# Overview of the calculated elastic constant C44, mean nearest-neighbour distance and bulk modulus of crystals of space group I4/m

Calculations with EAM in LAMMPS were carried out for 10 crystals of space group I4/m. The resulting elastic constant C44, mean nearest-neighbour distance and bulk modulus are summarized in the table.

```
crystal,C44 (GPa),mean nearest-neighbour distance (Å),bulk modulus (GPa)
Ag4Mo,50.3,2.88,103.6
Al4Pt,55.4,2.79,141.1
Pt4W,52.6,2.79,222.2
Pd4W,58.9,2.78,158.9
TaPt4,54.8,2.78,205.7
AlPt4,75.2,2.77,253.3
AgW4,133.2,2.76,254.1
Co2NiPt12,99.6,2.68,284.4
Ni2CuPt12,96.3,2.68,274.0
CoNi2Pt12,97.7,2.68,279.6
```

Values of the bulk modulus range from 103.6 GPa for Ag4Mo to 284.4 GPa for Co2NiPt12. Crystals with a higher bulk modulus tend to have a smaller mean nearest-neighbour distance. The tendency does not hold for Pt4W and Pd4W. With a bulk modulus of 222.2 GPa, Pt4W exceeds Pd4W (158.9 GPa), but its mean nearest-neighbour distance, 2.79 Å, is larger than that of Pd4W, 2.78 Å. Averaged over the 3 crystals that contain nickel, the bulk modulus is 279.3 GPa. For the other crystals, the average is 191.3 GPa.